This table holds calculated density and mean nearest-neighbour distance for 8 crystals that contain molybdenum. The method was PBEsol, run in VASP. Unlike the other columns, the mean atomic mass is fixed by the formula. It was not calculated.

| crystal | density (g/cm³) | mean atomic mass (u) | mean nearest-neighbour distance (Å) |
|---|---|---|---|
| W2Mo3 (I4/mmm) | 14.1 | 131.11 | 2.7190 |
| WMoN2 (Pmc2_1) | 12.9 | 76.95 | 2.1458 |
| WMo5 (P4/mmm) | 11.9 | 110.60 | 2.7142 |
| RuMo (P4/mmm) | 11.4 | 98.51 | 2.7177 |
| Zr3Mo2 (R-3m) | 8.1 | 93.11 | 2.7397 |
| NbCr4MoC6 (P-6m2) | 7.2 | 39.08 | 2.0611 |
| W3MoO12 (I4mm) | 6.3 | 52.47 | 1.8260 |
| NaMoO2 (R-3m) | 6.1 | 37.73 | 2.1627 |

The mean nearest-neighbour distance is largest for Zr3Mo2 and smallest for W3MoO12. The values are 2.7397 Å and 1.8260 Å. Crystals with a larger mean nearest-neighbour distance mostly have a higher mean atomic mass as well. Zr3Mo2 is an exception. Its mean nearest-neighbour distance is larger than that of WMo5, 2.7397 Å against 2.7142 Å. Yet its mean atomic mass is lower, 93.11 u against 110.60 u. The mean nearest-neighbour distance is almost equal for W2Mo3 (2.7190 Å) and Zr3Mo2 (2.7397 Å). The mean atomic mass is not: 131.11 u for W2Mo3, 93.11 u for Zr3Mo2.